The volume per atom, density of states near the Fermi level and density of crystals of space group I4/mmm

The table covers 17 crystals of space group I4/mmm. For each one it lists the volume per atom, density of states near the Fermi level and density, as calculated in VASP with PBEsol.

```
crystal	volume per atom (Å³)	DOS within 0.2 eV of the Fermi level (states/eV per atom)	density (g/cm³)
Nb2S5	33.65	0.442	2.4
Al6Cu2Ru	16.06	0.396	4.5
NaGa2	19.52	0.280	4.6
Cs2AuBr4	36.39	0.344	5.1
Cd4PbS5	20.96	0.084	6.5
YScPb	26.46	1.334	7.1
Zr3In	21.70	0.939	7.4
LaRu2Si2	17.36	0.440	7.6
TiGa5Cu2	14.18	0.294	7.7
ZrCd3	20.43	0.453	8.7
Fe2Co	10.44	1.716	9.0
Cu3Sn	13.82	0.238	9.3
HfV2Co2	14.07	0.840	9.4
TaNb2C3	10.99	0.300	10.1
YOs2Si2	16.44	0.573	10.6
LuOs2Si2	16.11	0.577	12.6
RhIr3	13.92	0.996	20.3
```

Compare volume per atom and density and you find that the larger the volume per atom, the lower the density, in most but not all cases. Zr3In and Al6Cu2Ru run against this: Zr3In has the larger volume per atom (21.70 Å³ against 16.06 Å³), yet its density is higher (7.4 g/cm³ against 4.5 g/cm³). At first sight one might expect Al6Cu2Ru to be denser, since Zr3In has the larger volume per atom. But the average atom of Zr3In is heavier, 97.12 u compared with 43.34 u, and density is mean atomic mass divided by volume per atom. That is why Zr3In ends up denser. The volume per atom hardly differs between TiGa5Cu2 (14.18 Å³) and RhIr3 (13.92 Å³). The density, on the other hand, does: 7.7 g/cm³ against 20.3 g/cm³.